For 7 crystals of space group P4/mmm, I give the maximum atomic spin moment, density of states near the Fermi level and degree of spin polarisation near the Fermi level below. These are calculated values, obtained with vdW-DF-C09 as implemented in SIESTA. All calculations start from structures relaxed with PBE.

| crystal | max. spin moment of an atom (μB) | DOS within 0.2 eV of the Fermi level (states/eV per atom) | degree of spin polarisation (%) |
|---|---|---|---|
| FeNiAu2 | 3.10 | 1.35 | 75.44 |
| Fe5Co2Ni2Pd | 2.91 | 1.15 | 74.26 |
| FeCo2Ni | 2.69 | 0.96 | 60.81 |
| FeNi | 2.60 | 0.64 | 44.55 |
| FePt | 2.91 | 0.68 | 42.16 |
| Fe2Co2N | 2.31 | 0.93 | 41.43 |
| FeNiIr2 | 2.53 | 1.26 | 15.87 |

The degree of spin polarisation near the Fermi level and the maximum atomic spin moment tend to rise together in this table. I note an exception in FeCo2Ni and FePt. The degree of spin polarisation near the Fermi level is 60.81 % for FeCo2Ni and 42.16 % for FePt, and the maximum atomic spin moment is 2.69 μB and 2.91 μB, so the maximum atomic spin moment of FeCo2Ni is smaller. FePt and Fe2Co2N share almost the same degree of spin polarisation near the Fermi level, at 42.16 % and 41.43 %, but their maximum atomic spin moment differs, 2.91 μB for FePt and 2.31 μB for Fe2Co2N.